Calculated density, mean nearest-neighbour distance and density of states near the Fermi level of crystals of space group P3m1

In this section I turn to 6 crystals of space group P3m1. Their density, mean nearest-neighbour distance and density of states near the Fermi level, as listed below, come from calculations with rev-vdW-DF2 that I carried out in VASP. The mean atomic mass in the table is not a result of the calculations. It follows directly from the chemical formula.

| crystal | mean atomic mass (u) | density (g/cm³) | mean nearest-neighbour distance (Å) | DOS within 0.2 eV of the Fermi level (states/eV per atom) |
|---|---|---|---|---|
| GePb2C | 124.76 | 9.056 | 2.4288 | 0.45 |
| InGe2SbTe5 | 113.32 | 6.361 | 2.9685 | 0.34 |
| Lu2AlAuSe5 | 107.64 | 7.529 | 2.6873 | 0.16 |
| PtSnSe3S | 97.13 | 7.116 | 2.5997 | 0.10 |
| TaSiSnC | 84.94 | 8.388 | 2.2139 | 0.76 |
| Mo2SeS3 | 61.18 | 5.581 | 2.4468 | 0.40 |

Of the crystals in the table, InGe2SbTe5 has the largest mean nearest-neighbour distance, 2.9685 Å, and TaSiSnC the smallest, 2.2139 Å. A higher density of states near the Fermi level goes, in most cases, with a smaller mean nearest-neighbour distance. Consider InGe2SbTe5 and PtSnSe3S. The density of states near the Fermi level is 0.34 states/eV per atom for InGe2SbTe5 and 0.10 states/eV per atom for PtSnSe3S, so InGe2SbTe5 has the higher density of states near the Fermi level. Its mean nearest-neighbour distance, however, is larger: 2.9685 Å, as against 2.5997 Å.